Calculations with PBE in VASP give the change in volume per atom and density of states near the Fermi level of the 7 scandium-doped crystals that contain nitrogen shown in the table.

| crystal | crystal structure | defect | change in volume (%) | DOS within 0.4 eV of the Fermi level (states/eV per atom) |
|---|---|---|---|---|
| Zr3HfCN3 | R3m | Sc-doped, cell of 32 atoms | −0.257 | 0.288 |
| HfN | rock salt | Sc-doped, cell of 32 atoms | −0.161 | 0.300 |
| Zr2Hf3N5 | R-3m | Sc-doped, cell of 30 atoms | −0.388 | 0.307 |
| ZrN | rock salt | Sc-doped, cell of 32 atoms | −0.364 | 0.324 |
| ZrHfTiN3 | P3m1 | Sc-doped, cell of 24 atoms | −0.566 | 0.346 |
| Al3PN2 | P3m1 | Sc-doped, cell of 36 atoms | 1.630 | 0.054 |
| Zr3TiN4 | R-3m | Sc-doped, cell of 32 atoms | −0.395 | 0.350 |

In most cases the density of states near the Fermi level is lower where the change in volume per atom is larger. Although the change in volume per atom of Sc-doped HfN is larger than that of Sc-doped Zr3HfCN3 (−0.161 % against −0.257 %), its density of states near the Fermi level is higher (0.300 states/eV per atom against 0.288 states/eV per atom). The change in volume per atom ranges from −0.566 % for Sc-doped ZrHfTiN3 to 1.630 % for Sc-doped Al3PN2.